## Point defects in crystals that contain gallium: distance to the site's neighbours and change in volume per atom

The following table gives distance to the site's neighbours and change in volume per atom for 8 point defects in crystals that contain gallium. Each value is a calculated one. The method is SevenNet-l3i5, and the program is SevenNet 0.13.0.

| crystal | crystal structure | defect | mean distance to neighbours (Å) | change in volume (%) |
|---|---|---|---|---|
| GaSb | zinc blende | As-doped, cell of 32 atoms | 2.53 | -1.33 |
| Ga5Pd | I4/mcm | Ni-doped, cell of 24 atoms | 2.62 | -2.05 |
| YScGa4N6 | Cm | 8.33% C | 2.17 | 0.78 |
| GaInP2 | R3m | 25% Ge | 2.60 | 3.52 |
| AlGaSbAs | Pm | 12.5% Sn | 2.78 | 1.49 |
| Ga2AsP | P-4m2 | 12.5% Hg | 2.55 | 2.99 |
| Ga3AlN4 | Pmc2_1 | Ge-doped, cell of 32 atoms | 1.92 | 0.85 |
| AlGa2As2P | Imm2 | 10% Pb, −1% biaxial strain in the (010) plane | 2.67 | 1.50 |

The smallest change in volume per atom belongs to Ni-doped Ga5Pd (-2.05 %). The largest belongs to GaInP2 with 25% Ge (3.52 %). In this set, the distance to the site's neighbours does not follow the change in volume per atom in any clear way.